# Crystals that contain aluminium: mean nearest-neighbour distance and formation energy

Take 15 crystals that contain aluminium. Their mean nearest-neighbour distance and formation energy were worked out with LDA in VASP, and that is what the table shows. Unlike the other columns, the mean atomic mass follows from the formula alone.

<table>
<tr><th>crystal</th><th>mean nearest-neighbour distance (Å)</th><th>mean atomic mass (u)</th><th>formation energy (eV/atom)</th></tr>
<tr><td>Y3AlO6 (R-3)</td><td>2.071</td><td>39.0</td><td>−3.714</td></tr>
<tr><td>ScAl2InO6 (R3)</td><td>1.947</td><td>31.0</td><td>−3.133</td></tr>
<tr><td>AlCuO2 (P4mm)</td><td>1.905</td><td>30.6</td><td>−1.610</td></tr>
<tr><td>AlGa2SbN4 (Pm)</td><td>1.932</td><td>43.0</td><td>−0.543</td></tr>
<tr><td>AlGaNi12Si2 (I4/mmm)</td><td>2.413</td><td>53.6</td><td>−0.478</td></tr>
<tr><td>AlGaIn2Se6 (P-6m2)</td><td>2.546</td><td>80.0</td><td>−0.460</td></tr>
<tr><td>Al8CoNi3 (P4/mmm)</td><td>2.413</td><td>37.6</td><td>−0.450</td></tr>
<tr><td>LaAlPb (I4_1md)</td><td>2.896</td><td>124.4</td><td>−0.381</td></tr>
<tr><td>Zr2Al3In3 (P-4m2)</td><td>2.959</td><td>76.0</td><td>−0.333</td></tr>
<tr><td>Ti4TaAl9Mo2 (Pmmm)</td><td>2.732</td><td>50.4</td><td>−0.332</td></tr>
<tr><td>Al8Cu3Rh (C2)</td><td>2.475</td><td>42.5</td><td>−0.323</td></tr>
<tr><td>Al2SbP3 (P3m1)</td><td>2.393</td><td>44.8</td><td>−0.174</td></tr>
<tr><td>AlGa4Sb3P2 (R3m)</td><td>2.458</td><td>73.3</td><td>−0.167</td></tr>
<tr><td>AlGa5Sb6 (Pm)</td><td>2.622</td><td>92.2</td><td>−0.115</td></tr>
<tr><td>AlRe3 (Fm-3m)</td><td>2.641</td><td>146.4</td><td>0.008</td></tr>
</table>

- Looking across the table, a larger mean nearest-neighbour distance tends to come with a higher mean atomic mass.
- An exception is Al8CoNi3: its mean nearest-neighbour distance is larger than that of AlGa2SbN4 (2.413 Å against 1.932 Å), yet its mean atomic mass is lower (37.6 u against 43.0 u).
- Of all the crystals here, the mean nearest-neighbour distance is largest for Zr2Al3In3 (2.959 Å) and smallest for AlCuO2 (1.905 Å).
- With mean nearest-neighbour distances of 2.622 Å and 2.641 Å, AlGa5Sb6 and AlRe3 are practically level, while their mean atomic masses, 92.2 u and 146.4 u, differ clearly.